## A table of crystals that contain selenium and their density, maximum zone-centre phonon frequency without LO shift, Debye temperature and longitudinal speed of sound

The table below lists the density, maximum zone-centre phonon frequency without LO shift, Debye temperature and longitudinal speed of sound of 8 crystals that contain selenium. All values were calculated with PET-OMat-S in UPET 0.3.1.

| crystal | density (g/cm³) | max. phonon at Γ, no LO shift (cm⁻¹) | elastic Debye temperature (K) | longitudinal speed of sound (km/s) |
|---|---|---|---|---|
| Zn5HgSe2S4 (P3m1) | 5.03 | 319.5 | 275.8 | 4.385 |
| ScGaCu2Se4 (I-4) | 4.90 | 271.1 | 214.9 | 4.080 |
| TaCu3Se4 (I-42m) | 6.40 | 253.9 | 193.8 | 3.693 |
| Zn2HgSe3 (P1) | 6.73 | 238.3 | 198.5 | 3.197 |
| Mn2GaAgSe4 (I-42m) | 4.89 | 226.6 | 203.3 | 3.799 |
| NaCuSe (P4/nmm) | 4.78 | 176.5 | 253.5 | 3.771 |
| Ge4Sn3Se7 (C2/m) | 5.70 | 161.8 | 253.6 | 3.787 |
| CdPb3Te3Se (Pmmm) | 7.66 | 120.2 | 164.9 | 2.947 |

Crystals with a higher density mostly have a lower longitudinal speed of sound. Zn5HgSe2S4 and NaCuSe go against this. With 5.03 g/cm³, Zn5HgSe2S4 has the higher density (for NaCuSe it is 4.78 g/cm³), but the longitudinal speed of sound of Zn5HgSe2S4, 4.385 km/s, is higher than that of NaCuSe, 3.771 km/s. One caution: these calculations can't show whether every crystal here can be made. Some are only known on paper.